### Results on shear modulus, bulk modulus and minimum optical phonon frequency for crystals that contain lithium

So far, 6 crystals that contain lithium have been calculated with vdW-DF2 in SIESTA, and their shear modulus, bulk modulus and minimum optical phonon frequency are listed in the table.

```
crystal,structure,shear modulus (GPa),bulk modulus (GPa),min. optical phonon at Γ (cm⁻¹)
Li3Cd,Fm-3m,8,25.72,174.2
Li3Ag,Fm-3m,9,31.70,167.5
Li3Au,Fm-3m,13,37.03,156.4
Li3Zn,Fm-3m,8,24.42,143.0
Li4BrCl3,Cmmm,19,32.79,81.6
LiY6In,P-6m2,18,38.31,-47.7
```

Looking across the table, minimum optical phonon frequency tends to fall as shear modulus rises, although the trend is not strict. For Li3Ag and Li3Zn, things go the other way: Li3Ag leads in shear modulus with 9 GPa against 8 GPa, but its minimum optical phonon frequency is higher, at 167.5 cm⁻¹ compared with 143.0 cm⁻¹. For minimum optical phonon frequency, the range runs from -47.7 cm⁻¹ for LiY6In up to 174.2 cm⁻¹ for Li3Cd.

For the phonon frequencies listed here, any negative value denotes an imaginary frequency. Such a value means the structure, as set up, is not stable.